Formation energy, volume per atom and density of crystals of space group R-3m

What follows is a table of formation energy, volume per atom and density for 8 crystals of space group R-3m, computed with MACE-MPA-0 in MACE 0.3.16. Mean atomic mass in the table comes from the formula, not from the calculations.

| crystal | mean atomic mass (u) | formation energy (eV/atom) | volume per atom (Å³) | density (g/cm³) |
|---|---|---|---|---|
| FeAu4 | 169 | 0.11 | 17.1 | 16.4 |
| Zr2FePt3 | 137 | −0.74 | 17.1 | 13.4 |
| AlIr | 110 | −0.63 | 14.1 | 12.9 |
| Mo3Sb2 | 106 | 0.16 | 19.2 | 9.2 |
| Co3PtSiS2 | 66 | −0.12 | 13.6 | 8.1 |
| AlMo | 61 | −0.01 | 15.4 | 6.6 |
| AlGaAg2O4 | 47 | −1.73 | 12.0 | 6.5 |
| Ti2V2WC5 | 44 | −0.56 | 9.7 | 7.6 |

Mostly, the crystals with a higher mean atomic mass also show a larger volume per atom. FeAu4 goes against this: its mean atomic mass is higher than that of Mo3Sb2 (169 u against 106 u), yet its volume per atom is smaller, 17.1 Å³ against 19.2 Å³. For Ti2V2WC5 the volume per atom is 9.7 Å³, the smallest in the set, whereas Mo3Sb2 reaches 19.2 Å³, the largest.